Calculated formation energy and lattice parameter a: crystals of space group I-42m that contain tellurium

9 crystals of space group I-42m that contain tellurium, formation energy and lattice parameter a. All values calculated with HSE06 in the unnamed plane-wave code.

| crystal | formation energy (eV/atom) | a (Å) |
|---|---|---|
| AlCu2AgTe4 | -0.24 | 6.160 |
| CdCu2GeTe4 | -0.30 | 6.201 |
| Zn2AlAuTe4 | -0.51 | 6.206 |
| CdCu2SiTe4 | -0.31 | 6.163 |
| ZnCu2GeTe4 | -0.31 | 6.043 |
| Li2CdSiTe4 | -0.64 | 6.214 |
| Zn2AlAgTe4 | -0.55 | 6.255 |
| Mg2GaAgTe4 | -0.71 | 6.440 |
| NaZn2AlTe4 | -0.68 | 6.460 |

The highest formation energy belongs to AlCu2AgTe4, at -0.24 eV/atom. The lowest belongs to Mg2GaAgTe4, at -0.71 eV/atom. As a tendency, formation energy is lower in crystals whose lattice parameter a is larger. Against the tendency: lattice parameter a 6.201 Å for CdCu2GeTe4 and 6.043 Å for ZnCu2GeTe4, formation energy -0.30 eV/atom and -0.31 eV/atom. The formation energy of CdCu2GeTe4 is thus higher despite its larger lattice parameter a. CdCu2GeTe4 and Zn2AlAuTe4 have nearly the same lattice parameter a (6.201 Å and 6.206 Å) but clearly different formation energies (-0.30 eV/atom and -0.51 eV/atom).